## Computed densities of states near the Fermi level of selected crystals that contain nitrogen

The following table summarises densities of states near the Fermi level for 8 crystals that contain nitrogen. The values were computed in VASP at the LDA level. Prior to these calculations, the structures had been relaxed with PBE. The column of mean atomic mass is derived from the chemical formula alone.

| crystal | structure | mean atomic mass (u) | DOS within 0.2 eV of the Fermi level (states/eV per atom) |
|---|---|---|---|
| HfTi2N3 | I4/mmm | 53 | 0.4 |
| Zr2Nb3N5 | R-3m | 53 | 0.4 |
| NbN | WC type | 53 | 0.1 |
| Nb3Mo2N5 | R-3m | 54 | 0.6 |
| AlGaSbN | P3m1 | 58 | 0.4 |
| TaNb4N5 | I4/mmm | 62 | 0.5 |
| Zr2HfN3 | P-3m1 | 67 | 0.3 |
| WMoN2 | P3m1 | 77 | 0.4 |

No clear relation between the density of states near the Fermi level and the mean atomic mass is found in this table. The density of states near the Fermi level is highest for Nb3Mo2N5, with 0.6 states/eV per atom, and lowest for NbN, with 0.1 states/eV per atom.